**Computed maximum atomic spin moment and maximum gap near the Fermi level of point defects in crystals that contain tin**

The values of maximum atomic spin moment and maximum gap near the Fermi level in the table come from rSCAN calculations in VASP 6.6.1 on 10 point defects in crystals that contain tin. We take the crystal structures as relaxed with PBEsol and do not relax them again.

```json
[
  {"crystal": "SnSiO4", "crystal structure": "Cmmm", "defect": "Si vacancy, +0.8% biaxial strain in the (001) plane, cell of 23 atoms", "max. spin moment of an atom (μB)": 0.548, "max. gap near the Fermi level (eV)": 2.338},
  {"crystal": "SnF2", "crystal structure": "P4_12_12", "defect": "Sb-doped, cell of 24 atoms", "max. spin moment of an atom (μB)": 0.300, "max. gap near the Fermi level (eV)": 2.153},
  {"crystal": "GeSnO4", "crystal structure": "Pmn2_1", "defect": "Sn vacancy, cell of 23 atoms", "max. spin moment of an atom (μB)": 0.636, "max. gap near the Fermi level (eV)": 0.879},
  {"crystal": "SiGe2SnO8", "crystal structure": "C2", "defect": "Al-doped, cell of 24 atoms", "max. spin moment of an atom (μB)": 0.285, "max. gap near the Fermi level (eV)": 3.337},
  {"crystal": "Ge3SnO8", "crystal structure": "Immm", "defect": "Ge vacancy (site 2 of 2), cell of 35 atoms", "max. spin moment of an atom (μB)": 0.515, "max. gap near the Fermi level (eV)": 1.633},
  {"crystal": "Mg2SiSnO6", "crystal structure": "R3", "defect": "Mg-on-Sn antisite, cell of 40 atoms", "max. spin moment of an atom (μB)": 0.221, "max. gap near the Fermi level (eV)": 4.140},
  {"crystal": "Si2Ge3SnN8", "crystal structure": "Pm", "defect": "Ga-doped, cell of 28 atoms", "max. spin moment of an atom (μB)": 0.242, "max. gap near the Fermi level (eV)": 2.219},
  {"crystal": "Ba2TiSnO6", "crystal structure": "Amm2", "defect": "Ba vacancy, cell of 29 atoms", "max. spin moment of an atom (μB)": 0.160, "max. gap near the Fermi level (eV)": 2.502},
  {"crystal": "CdSnO3", "crystal structure": "C2/m", "defect": "Sn vacancy, cell of 29 atoms", "max. spin moment of an atom (μB)": 0.877, "max. gap near the Fermi level (eV)": 0.604},
  {"crystal": "Rb2SnCl6", "crystal structure": "Fm-3m", "defect": "Rb vacancy, cell of 35 atoms", "max. spin moment of an atom (μB)": 0.036, "max. gap near the Fermi level (eV)": 2.908}
]
```

Of all entries, the Mg-on-Sn antisite in Mg2SiSnO6 has the largest maximum gap near the Fermi level, at 4.140 eV, and the Sn vacancy in CdSnO3 has the smallest, at 0.604 eV. Crystals with a larger maximum atomic spin moment mostly have a smaller maximum gap near the Fermi level. One exception involves the Si vacancy in SnSiO4 and Sb-doped SnF2. The maximum atomic spin moment of the Si vacancy in SnSiO4 is larger (0.548 μB against 0.300 μB), but its maximum gap near the Fermi level is larger (2.338 eV against 2.153 eV). A similar exception appears for Al-doped SiGe2SnO8 and the Ba vacancy in Ba2TiSnO6: the maximum atomic spin moment of Al-doped SiGe2SnO8 is larger than that of the Ba vacancy in Ba2TiSnO6 (0.285 μB against 0.160 μB), but the maximum gap near the Fermi level of Al-doped SiGe2SnO8 is larger (3.337 eV against 2.502 eV). Splitting the table, we find a mean maximum gap near the Fermi level of 3.008 eV for the 4 crystals that contain silicon and of 1.780 eV for all others.